Below, the density, maximum atomic spin moment and volume per atom of 9 crystals of space group Pmmm are shown. These values were obtained from PBEsol calculations in VASP.

| crystal | density (g/cm³) | max. spin moment of an atom (μB) | volume per atom (Å³) |
|---|---|---|---|
| ZrHfTiNbO8 | 6.3 | 0.277 | 11.8 |
| Co3W | 13.1 | 1.330 | 11.5 |
| FeCoPd2 | 10.5 | 2.949 | 12.9 |
| Al3Co4Ge | 7.1 | 0.429 | 11.4 |
| Hf2TiNbO8 | 7.4 | 0.277 | 11.7 |
| MnFe6Co5 | 8.6 | 2.717 | 11.0 |
| CdFePb2O4 | 9.0 | 2.835 | 14.9 |
| FePd3 | 11.2 | 3.126 | 14.0 |
| Fe3Ni4Pt | 10.8 | 2.832 | 11.4 |

The density and the maximum atomic spin moment tend to rise together. A higher density is mostly found with a larger maximum atomic spin moment. One exception is Co3W compared with FeCoPd2: Co3W has the higher density of the two (13.1 g/cm³ against 10.5 g/cm³), yet its maximum atomic spin moment is smaller (1.330 μB against 2.949 μB). Averaged over the 5 crystals that contain iron, the maximum atomic spin moment is 2.892 μB. Averaged over the others, it is 0.578 μB.